This file covers 10 crystals of three elements. Their volume per atom, formation energy and shear modulus are results of calculations with MACE-MPA-0 in MACE, not measured values. The mean atomic mass is not a calculated result. It follows directly from the chemical formula.

| crystal | structure | volume per atom (Å³) | mean atomic mass (u) | formation energy (eV/atom) | shear modulus (GPa) |
|---|---|---|---|---|---|
| SiGeO4 | P2_1/c | 8.867 | 27.5 | -2.2734 | 165 |
| Hf2SeN | Pmm2 | 15.848 | 112.5 | -1.0815 | 64 |
| Pb6SeS5 | P-3m1 | 27.745 | 123.5 | -0.5474 | 24 |
| CoPdSi2 | Pmc2_1 | 13.125 | 55.4 | -0.5471 | 71 |
| WMoB4 | P-3m1 | 9.304 | 53.8 | -0.4025 | 190 |
| TaNb2Ge6 | C222 | 16.272 | 89.2 | -0.3220 | 113 |
| Fe2NiB3 | Cmcm | 7.817 | 33.8 | -0.3088 | 135 |
| Fe3Ni7Pt2 | Pmmm | 12.088 | 80.7 | -0.1390 | 102 |
| Co3NiTe4 | P2/m | 18.004 | 93.2 | -0.1067 | 45 |
| Mn3Au3Sn2 | Amm2 | 18.075 | 124.1 | 0.0443 | 14 |

Crystals with a higher shear modulus tend to have a lower mean atomic mass, although the relation is not strict. The tendency does not hold for TaNb2Ge6 and CoPdSi2. Although the shear modulus of TaNb2Ge6 is higher (113 GPa compared with 71 GPa), its mean atomic mass, 89.2 u, is higher than that of CoPdSi2, 55.4 u. Within the table, the shear modulus is highest for WMoB4, at 190 GPa, and lowest for Mn3Au3Sn2, at 14 GPa.